## Table of volume per atom and density for crystals of space group P4_2/mnm

This entry gives the calculated volume per atom and density for 7 crystals of space group P4_2/mnm, obtained with LAK in VASP. The mean atomic mass does not come from the calculations. It follows from the formula.

| crystal | volume per atom (Å³) | density (g/cm³) | mean atomic mass (u) |
|---|---|---|---|
| PbBr2 | 40.21 | 5.05 | 122.34 |
| PbCl2 | 34.75 | 4.43 | 92.70 |
| BiO2 | 15.86 | 8.41 | 80.33 |
| Ir | 14.87 | 21.46 | 192.22 |
| ZnBi2O6 | 13.22 | 8.09 | 64.37 |
| MgO | 12.38 | 2.70 | 20.15 |
| SnO2 | 12.23 | 6.82 | 50.24 |

A higher mean atomic mass generally goes along with a larger volume per atom in this table, although the trend is not strict. One exception involves Ir and PbCl2. The mean atomic mass of Ir (192.22 u) exceeds that of PbCl2 (92.70 u), while its volume per atom (14.87 Å³) is smaller than that of PbCl2 (34.75 Å³).

The 4 crystals that contain oxygen have a mean volume per atom of 13.42 Å³, the others a mean of 29.94 Å³. At 40.21 Å³, the volume per atom of PbBr2 is the largest in the table. The smallest volume per atom belongs to SnO2, with 12.23 Å³.